The table summarizes r2SCAN results from the unnamed code for the formation energy and density of 14 crystals of space group P6_3mc.

| crystal | formation energy (eV/atom) | density (g/cm³) |
|---|---|---|
| MgZn2Te3 | -0.71 | 4.92 |
| La7Co3 | 0.00 | 7.01 |
| La7Pd3 | -0.54 | 6.96 |
| ZrC | -0.50 | 5.22 |
| TaC | -0.22 | 11.51 |
| MnInCu4 | -0.07 | 8.54 |
| CdHClO | -1.29 | 4.53 |
| SnC | 0.69 | 6.75 |
| La7Rh3 | -0.58 | 7.23 |
| La7Pt3 | -0.85 | 8.43 |
| ScGaAu | -0.81 | 9.42 |
| Si2GeC | 0.35 | 3.84 |
| La7Ni3 | -0.21 | 6.70 |
| La4MnS6O | -2.50 | 5.06 |

Among these crystals, SnC has the highest formation energy at 0.69 eV/atom, while La4MnS6O has the lowest at -2.50 eV/atom. Knowing the density of a crystal here tells us little about its formation energy. Down the group, the formation energy decreases step by step: La7Ni3 -0.21 eV/atom, La7Pd3 -0.54 eV/atom, La7Pt3 -0.85 eV/atom.